**Calculated transverse speed of sound and minimum optical phonon frequency for crystals that contain phosphorus**

We ran r2SCAN calculations in the unnamed code for 9 crystals that contain phosphorus. The table shows the resulting transverse speed of sound and minimum optical phonon frequency. The mean atomic mass follows directly from each formula.

```
crystal     structure  transverse speed of sound (km/s)  min. optical phonon at Γ (cm⁻¹)  mean atomic mass (u)
GaBP2            P3m1                               4.8                               75                  35.6
Al5GaP3N3        P3m1                               4.7                               66                  28.3
TaNbMoP3         P3m1                               4.0                              143                  77.1
Al3CuP2Se2      P-4m2                               3.3                               65                  45.5
K2ZnCdP2        P-6m2                               2.7                               54                  53.0
In4PN3          P-43m                               2.7                               98                  66.5
GaIn3Sb2P2       Cmm2                               2.4                               51                  90.0
K4CdAsP           R3m                               1.9                               44                  53.5
Ba3P         P6_3/mcm                               1.2                               43                 110.7
```

A higher minimum optical phonon frequency mostly goes with a higher transverse speed of sound here. Compare TaNbMoP3 (minimum optical phonon frequency 143 cm⁻¹, transverse speed of sound 4.0 km/s) with GaBP2 (minimum optical phonon frequency 75 cm⁻¹, transverse speed of sound 4.8 km/s). Here the crystal with the higher minimum optical phonon frequency has the lower transverse speed of sound. TaNbMoP3 has the highest minimum optical phonon frequency here (143 cm⁻¹). Ba3P has the lowest (43 cm⁻¹). Not every crystal here is known to be makeable. Calculations like these cannot settle that. Some exist only on paper.